The table below lists the minimum direct gaps of 16 crystals that contain germanium, calculated with PBE in GPAW. The geometries used here were obtained from an earlier relaxation with PBEsol. The calculations do not produce the mean atomic mass, which is determined by the formula of each crystal.

```
crystal     structure  mean atomic mass (u)  minimum direct gap (eV)
GeTe        rock salt                 100.1                     0.17
Zn2GePbO6          R3                  50.7                     0.40
SiGe               Pm                  50.4                     0.55
Ge3Sn3N8           R3                  49.0                     0.75
Si2GeSn3N8       Imm2                  42.6                     0.89
Ge2SnN4           R3m                  45.7                     1.03
TiGeO4           Cmmm                  30.7                     1.32
HfSiGe2O8        Pmmm                  40.0                     1.60
TiGe3O8          Cmmm                  32.8                     1.90
Zn4SiGeO8        P3m1                  35.0                     2.01
HfGeSn2O8          Pm                  51.4                     2.21
HfZn2GeO6          R3                  47.8                     3.13
ZrHfGe2O8       P-4m2                  45.2                     3.26
GeO2           C222_1                  34.9                     3.58
SiGeN2O            Cc                  28.9                     3.92
SiGeO4         P6_3mc                  27.5                     4.28
```

As a rule, though not in every case, the mean atomic mass is lower where the minimum direct gap is larger. For HfGeSn2O8 and Si2GeSn3N8 the pattern is reversed: HfGeSn2O8 has the larger minimum direct gap (2.21 eV vs 0.89 eV) but the higher mean atomic mass (51.4 u vs 42.6 u). The comparison of ZrHfGe2O8 with TiGeO4 also runs counter to the trend. With 3.26 eV, ZrHfGe2O8 has the larger minimum direct gap (the value for TiGeO4 is 1.32 eV), but its mean atomic mass of 45.2 u is higher than the 30.7 u obtained for TiGeO4.